## Crystals of space group Aem2: density, formation energy and volume per atom

Each row of the table is one of 8 crystals of space group Aem2, and the columns give the density, formation energy and volume per atom. All values come from calculations with MACE-MPA-0, run in MACE 0.3.16.

| crystal | density (g/cm³) | formation energy (eV/atom) | volume per atom (Å³) |
|---|---|---|---|
| MgAg2GeSe4 | 4.799 | −0.39 | 27.186 |
| MgSnSeC | 4.686 | 0.06 | 20.729 |
| CaCu2GeTe4 | 5.268 | −0.40 | 29.558 |
| ZnCu2PbTe4 | 6.133 | −0.19 | 30.802 |
| CuInS2 | 4.588 | −0.46 | 21.942 |
| In2CdSe4 | 5.104 | −0.58 | 30.579 |
| AlInAg2Se4 | 5.106 | −0.50 | 27.378 |
| CsErSe3S | 5.464 | −1.17 | 28.828 |

As a general tendency, the density is higher where the volume per atom is larger. Not every pair follows the trend. In2CdSe4, whose volume per atom is larger than that of CsErSe3S (30.579 Å³ versus 28.828 Å³), has a density of 5.104 g/cm³, which is lower than the 5.464 g/cm³ found for CsErSe3S. The density of a crystal follows from two numbers: the mean atomic mass and the volume per atom. Dividing the first by the second and multiplying by 1.6605 converts u per Å³ into g/cm³. The volume per atom ranges from 20.729 Å³ for MgSnSeC to 30.802 Å³ for ZnCu2PbTe4.